Let's look at 18 films that contain tungsten. We use CP2K 2026.2 with PBEsol to calculate their work function and density of states near the Fermi level, and the table sums them up. The geometry comes from another method: we relax each crystal structure with PBE before computing anything else.

```
crystal,crystal structure,film,work function (eV),DOS within 0.2 eV of the Fermi level (states/eV per atom)
NbW2(100),I4/mmm,4.8 Å,3.864,1.564
TiW2(100),Fmmm,6.3 Å,3.923,1.307
WMoSi4(100),C2/m,3.9 Å,4.586,1.127
Pt3W(100),I4/mmm,3.9 Å,5.627,0.915
CoWP(010),Pnma,5.6 Å,4.931,0.913
CoPtW2P2(100),Pmn2_1,5.9 Å,5.134,0.856
TiWC(11-20),P3m1,7.5 Å,3.713,0.812
AlRuW(11-20),P3m1,5.7 Å,4.432,0.809
TaNbW3(110),I4mm,9.1 Å,4.751,0.774
Pt2W5Si5Ge3(100),–,"8 Å, Pt at the surface",4.948,0.732
NbWMoC3(010),Amm2,4.4 Å,4.194,0.677
WAs2(100),C2/m,12.0 Å,4.669,0.584
TaW2MoN4(11-20),P3m1,7.2 Å,4.501,0.584
WSiGe(100),–,"8 Å, Ge at the surface",4.872,0.556
W5Si5Ge3Sn2(100),–,"8 Å, Sn at the surface",4.619,0.545
VWCN(11-20),R3m,6.1 Å,4.532,0.497
WMoC2(10-10),P-3m1,7.6 Å,4.875,0.372
WSiC2(11-20),P3m1,7.8 Å,4.626,0.372
```

The work function runs from 3.713 eV for TiWC(11-20) up to 5.627 eV for Pt3W(100). We find no clear link between density of states near the Fermi level and work function across this table. Among these crystals, 3 contain platinum. Their work function averages 5.236 eV, compared with 4.473 eV for the others.